# Crystals of space group R3 that contain oxygen: calculated density, volume per atom, formation energy and lattice parameter c

I calculated the density, volume per atom, formation energy and lattice parameter c of 16 crystals of space group R3 that contain oxygen with AM05, using SIESTA, and collect the results in the table below.

```
crystal,density (g/cm³),volume per atom (Å³),formation energy (eV/atom),c (Å)
LuAl2InO6,7.177,10.17,-2.769,13.0087
Mg2SiGeO6,4.346,9.37,-2.353,13.0980
YAl3O6,4.571,9.66,-3.108,13.1615
AlGa3O6,5.779,9.54,-2.147,13.3399
Al2RuBiO6,7.255,10.53,-1.844,13.4225
NaLiNb2O6,4.503,11.50,-2.548,13.8296
Li2BiPO6,5.507,10.55,-1.582,13.8718
Sc3GaO6,4.470,11.17,-3.137,13.9847
AlIn3O6,6.593,11.77,-1.885,14.0977
Li2ZrMoO6,4.343,11.36,-2.467,14.2066
Li2BiAsO6,5.742,11.39,-1.295,14.2527
Li2HfMoO6,5.648,11.30,-2.492,14.2560
Li2NbBiO6,5.623,12.16,-1.818,14.4389
Li2BiSbO6,5.918,12.36,-1.339,14.5088
Sc2RuBiO6,6.609,12.46,-2.197,14.5625
La3ScO6,5.961,15.54,-3.413,14.9489
```

At 14.9489 Å, the lattice parameter c of La3ScO6 is the largest in the table. The smallest lattice parameter c, 13.0087 Å, belongs to LuAl2InO6. The volume per atom and the lattice parameter c broadly go together in this table. A larger volume per atom usually comes with a larger lattice parameter c. I find a departure from this tendency in NaLiNb2O6 and Li2HfMoO6. The volume per atom is 11.50 Å³ for NaLiNb2O6 and 11.30 Å³ for Li2HfMoO6, so it is larger for NaLiNb2O6, yet the lattice parameter c of NaLiNb2O6, 13.8296 Å, is smaller than the 14.2560 Å of Li2HfMoO6. In the series Li2BiPO6 13.8718 Å, Li2BiAsO6 14.2527 Å, Li2BiSbO6 14.5088 Å, where only one element changes down a group, the lattice parameter c rises at every step. The 5 crystals that contain aluminium have a mean lattice parameter c of 13.4061 Å, compared with 14.1780 Å for the remaining ones.